## Calculated band gaps across crystals of four elements

For 8 crystals of four elements, we calculate the band gaps with revPBE, running the calculations in VASP 6.6.1, and collect the results in the table below. All calculations start from crystal structures that PBE has already relaxed. One column, the mean atomic mass, stands apart: the formula determines it, not the calculations.

| crystal | structure | band gap (eV) | mean atomic mass (u) |
|---|---|---|---|
| FeMoBiP | Pm | 0.00 | 98 |
| ZrHf2CN2 | I4/mmm | 0.00 | 81 |
| CdPbTeSe | R3m | 0.19 | 132 |
| LaZr2CuO6 | P4/mmm | 0.81 | 48 |
| LaHf2CuO6 | P4/mmm | 0.87 | 66 |
| Zn3Be2Te3Se2 | R3m | 0.90 | 75 |
| LaTi2CuO6 | P4/mmm | 1.03 | 39 |
| Sr3ZrTi2O9 | P4/mmm | 1.79 | 40 |

Sort the crystals by mean atomic mass, and their band gaps mostly run the other way. The trend does not hold for Zn3Be2Te3Se2 and LaZr2CuO6. The mean atomic mass of Zn3Be2Te3Se2 (75 u) exceeds that of LaZr2CuO6 (48 u), while the band gap of Zn3Be2Te3Se2 (0.90 eV) is larger than the 0.81 eV of LaZr2CuO6. In the series LaTi2CuO6 1.03 eV, LaZr2CuO6 0.81 eV, LaHf2CuO6 0.87 eV, only one element changes, moving down a group of the periodic table, yet the band gap neither rises nor falls all the way.